Crystals that contain nitrogen: calculated formation energy, bulk modulus and shear modulus

The following table gives calculated values of formation energy, bulk modulus and shear modulus for 7 crystals that contain nitrogen. The calculations were carried out in UPET 0.3.1 at the PET-OMat-S level.

| crystal | formation energy (eV/atom) | bulk modulus (GPa) | shear modulus (GPa) |
|---|---|---|---|
| TaNb2CN2 (Imm2) | -0.8650 | 291.1 | 147.26 |
| TiNbVN3 (P3m1) | -1.2339 | 272.7 | 123.21 |
| Al2GaIn3N6 (C2/m) | -0.1869 | 188.7 | 101.37 |
| Cr3CN2 (Immm) | -0.2284 | 174.6 | 102.72 |
| GeSn2N4 (R3m) | 0.1716 | 167.4 | 107.11 |
| Ga3As3N8 (Pm) | 0.2712 | 89.8 | 57.94 |
| AlIn2AsN2 (Pm) | -0.1242 | 85.5 | 35.29 |

On the whole, the formation energy is lower where the bulk modulus is higher, even if not every pair of crystals follows this pattern. One pair that departs from this trend is TaNb2CN2 and TiNbVN3. Although the bulk modulus of TaNb2CN2 is higher (291.1 GPa compared with 272.7 GPa), its formation energy of -0.8650 eV/atom is higher than the -1.2339 eV/atom found for TiNbVN3. Of all the crystals listed, Ga3As3N8 shows the highest formation energy (0.2712 eV/atom) and TiNbVN3 the lowest (-1.2339 eV/atom).